Table of maximum atomic spin moment and distance to the site's neighbours for point defects in crystals that contain oxygen

For 11 point defects in crystals that contain oxygen, the table gives the maximum atomic spin moment and distance to the site's neighbours as calculated with PBEsol in Quantum ESPRESSO.

```
crystal     crystal structure                      defect  max. spin moment of an atom (μB)  mean distance to neighbours (Å)
Na3Li2ReO6                 C2  Pb-doped, cell of 36 atoms                              0.17                           2.4338
VO2                  P4_2/mnm  Cl-doped, cell of 24 atoms                              0.90                           2.3331
Sr2ZrRuO6                I4/m                     16.7% F                              0.55                           2.1837
SrLaAlO4                 I4mm  Hg-doped, cell of 35 atoms                              0.24                           2.1816
Ba2ZrPbO6                I4/m                     8.33% N                              0.65                           2.1690
ZrHfO4                 I4_1/a                     12.5% N                              0.61                           2.1379
WO3                    P2_1/c                     4.17% N                              0.45                           1.9353
Si3GeO8                   P-4   N-doped, cell of 24 atoms                              0.52                           1.7093
SiO2                       C2                     12.5% N                              0.51                           1.6828
HfSi2SnO8               I-4m2   B-doped, cell of 36 atoms                              0.16                           1.4929
CoCO3                    R-3c                     12.5% B                              2.54                           1.3825
```

In this table, maximum atomic spin moment and distance to the site's neighbours show no clear relation. CoCO3 with 12.5% B shows the largest maximum atomic spin moment in the table, at 2.54 μB, while B-doped HfSi2SnO8 has the smallest, at 0.16 μB.